### The defect formation energy, maximum atomic spin moment and maximum shift of a host atom of point defects in crystals that contain titanium

The table lists 6 point defects in crystals that contain titanium with their defect formation energy, maximum atomic spin moment and maximum shift of a host atom. All values were calculated with r2SCAN in the unnamed code.

| crystal | crystal structure | defect | defect formation energy (eV) | max. spin moment of an atom (μB) | max. shift of a host atom (Å) |
|---|---|---|---|---|---|
| HfTiO4 | Pmc2_1 | Hf interstitial, cell of 25 atoms | 0.989 | 0.40 | 0.8 |
| Ti2NbVO8 | Cmm2 | O interstitial, cell of 25 atoms | 0.647 | 0.73 | 0.4 |
| SrTiO3 | cubic perovskite | O interstitial, cell of 41 atoms | 4.021 | 1.18 | 0.3 |
| Ti3WO8 | Cmmm | Ti vacancy (site 1 of 2), cell of 23 atoms | 5.198 | 0.00 | 0.2 |
| Mg2TiGeO6 | R3 | Mg vacancy (site 2 of 2), cell of 39 atoms | 9.722 | 0.33 | 0.1 |
| Ti2AlNi2P | R3m | Ti vacancy (4-fold site), cell of 23 atoms | 3.503 | 0.00 | 0.1 |

As a tendency, the maximum shift of a host atom is smaller in crystals whose defect formation energy is higher. Compare the Ti vacancy in Ti3WO8 with the Ti vacancy in Ti2AlNi2P. The defect formation energy is 5.198 eV for the Ti vacancy in Ti3WO8 and 3.503 eV for the Ti vacancy in Ti2AlNi2P. The maximum shift of a host atom is 0.2 Å for the Ti vacancy in Ti3WO8 and 0.1 Å for the Ti vacancy in Ti2AlNi2P, so it is larger for the crystal with the higher defect formation energy.